## Calculated Young's modulus, elastic constant C11 and volume per atom of crystals of four elements

Below are the Young's modulus, elastic constant C11 and volume per atom of 7 crystals of four elements. These were computed, not measured. We used PET-OMat-S as run in UPET 0.3.1.

\begin{tabular}{lrrrr}
\hline
crystal & structure & Young's modulus (GPa) & C11 (GPa) & volume per atom (Å³) \\
\hline
TiTaNb2N4 & P4mm & 309.8 & 473.2 & 10.68 \\
FeNiPtW & P4mm & 255.2 & 399.9 & 13.66 \\
NbW2Si3Ge3 & I4mm & 313.8 & 290.8 & 14.89 \\
InNi3AgBi & P3m1 & 70.2 & 153.2 & 16.01 \\
Zn2Be2SeS3 & P3m1 & 98.3 & 122.2 & 18.12 \\
La2FeRuSi2 & P-4m2 & 85.8 & 155.9 & 21.14 \\
MgZn3Cd3Se7 & R3m & 51.0 & 76.7 & 26.73 \\
\hline
\end{tabular}

We saw a tendency in the table. Where the volume per atom was larger, the elastic constant C11 was mostly lower. The tendency failed for La2FeRuSi2 and InNi3AgBi. La2FeRuSi2 had a larger volume per atom (21.14 Å³ against 16.01 Å³). But its elastic constant C11 of 155.9 GPa was higher than the 153.2 GPa of InNi3AgBi. The volume per atom ranged from 10.68 Å³ for TiTaNb2N4 to 26.73 Å³ for MgZn3Cd3Se7.